### Lattice parameter b, lattice parameter c and density in crystals of space group Pmm2 that contain iodine, calculated values

The table holds 9 crystals of space group Pmm2 that contain iodine. It lists their lattice parameter b, lattice parameter c and density. MACE was used to compute these with MACE-MPA-0.

```
crystal	b (Å)	c (Å)	density (g/cm³)
SrCaPI	4.839	7.40	2.7
CaMgAsI	4.650	7.01	3.0
MgZnPI	4.307	6.39	3.6
CaZnAsI	4.698	6.80	3.7
CaCdAsI	4.764	6.98	3.8
MgNiPI	4.262	6.06	4.0
MgCoPI	4.216	6.15	4.1
BaZnAsI	6.539	5.48	4.2
SrHgPI	6.131	5.18	5.1
```

The largest lattice parameter b belongs to BaZnAsI, with 6.539 Å. The smallest belongs to MgCoPI, with 4.216 Å. Knowing the lattice parameter b does not help to predict the density for these crystals. 4 crystals contain magnesium. Their mean lattice parameter b is 4.359 Å. The mean for the others is 5.394 Å. A similar lattice parameter b does not mean a similar density. SrCaPI and CaCdAsI show this. Their lattice parameters b are 4.839 Å and 4.764 Å, their densities 2.7 g/cm³ and 3.8 g/cm³.